### Nitrogen vacancies: maximum shift of a host atom, defect formation energy and outward shift of the neighbours

8 nitrogen vacancies, maximum shift of a host atom, defect formation energy and outward shift of the neighbours. All values calculated with PET-OMat-S+D3(BJ) in UPET 0.3.1.

```
crystal,crystal structure,defect,max. shift of a host atom (Å),defect formation energy (eV),mean outward shift of neighbours (Å)
AlBN2,P3m1,"N vacancy (next to 1 B), cell of 35 atoms",0.261,3.649,0.3
ZrIN,R-3m,"N vacancy, cell of 23 atoms",0.081,3.234,0.0
Ga2PN,P3m1,"N vacancy (site 1 of 3), cell of 35 atoms",0.222,2.641,0.0
YSc2InN4,I-4m2,"N vacancy (next to 1 In, 3 Sc and 2 Y), cell of 31 atoms",0.286,3.090,0.0
AlN,wurtzite,"N vacancy, cell of 35 atoms",0.030,4.784,0.0
Si3N4,P6_3/m,"N vacancy (site 2 of 2), cell of 27 atoms",0.073,2.980,0.0
InN,zinc blende,"N vacancy, cell of 31 atoms",0.066,1.150,-0.1
GaInN2,P3m1,"N vacancy (next to 1 Ga and 3 In), cell of 35 atoms",0.171,1.124,-0.1
```

As a tendency, outward shift of the neighbours is larger in crystals whose defect formation energy is higher. The tendency does not hold for the N vacancy in AlN and the N vacancy in AlBN2. Although the defect formation energy of the N vacancy in AlN (4.784 eV) is higher than that of the N vacancy in AlBN2 (3.649 eV), its outward shift of the neighbours (0.0 Å) is smaller than that of the N vacancy in AlBN2 (0.3 Å). Of the crystals listed, the N vacancy in AlN has the highest defect formation energy and the N vacancy in GaInN2 the lowest.

Defect energies are for neutral defects, with atoms exchanged with the pure elements.